**Crystals that contain barium: calculated band gap and volume per atom**

We calculated the band gap and volume per atom of 11 crystals that contain barium with r2SCAN in VASP, and the table collects the results. The formula alone fixes the mean atomic mass, so this column is not a calculated result.

\begin{tabular}{lrrr}
\hline
crystal & band gap (eV) & mean atomic mass (u) & volume per atom (Å³) \\
\hline
BaAgAs (P6\_3/mmc) & 0.3 & 107 & 27.81 \\
Ba2LaSbO6 (Fm-3m) & 4.9 & 63 & 16.25 \\
BaMoO4 (I4\_1/a) & 4.5 & 50 & 16.75 \\
BaSi2 (R-3m) & 0.0 & 64 & 26.47 \\
Ba3Ca (P6\_3/mmc) & 0.0 & 113 & 59.80 \\
Ba2SrSn3O9 (P-3m1) & 1.7 & 57 & 13.91 \\
BaSi (Cmcm) & 0.0 & 83 & 31.91 \\
BaPt5 (P6/mmm) & 0.0 & 185 & 19.41 \\
BaCaZr2O6 (Fm-3m) & 3.8 & 46 & 14.43 \\
BaBiO3 (cubic perovskite) & 0.0 & 79 & 16.79 \\
Ba2NbSnO6 (Fm-3m) & 0.0 & 58 & 14.95 \\
\hline
\end{tabular}

A larger volume per atom tends to go with a higher mean atomic mass in this table. BaSi and BaPt5 go against this tendency: BaSi has the larger volume per atom (31.91 Å³ against 19.41 Å³), yet its mean atomic mass, 83 u, is lower than that of BaPt5, 185 u. A second case of this kind involves BaMoO4 and Ba2NbSnO6. Here BaMoO4 has the larger volume per atom (16.75 Å³ versus 14.95 Å³), and still the mean atomic mass of BaMoO4, 50 u, is lower than that of Ba2NbSnO6, 58 u. Of the crystals listed, 6 contain oxygen. Their mean volume per atom is 15.51 Å³, compared with 33.08 Å³ for the others.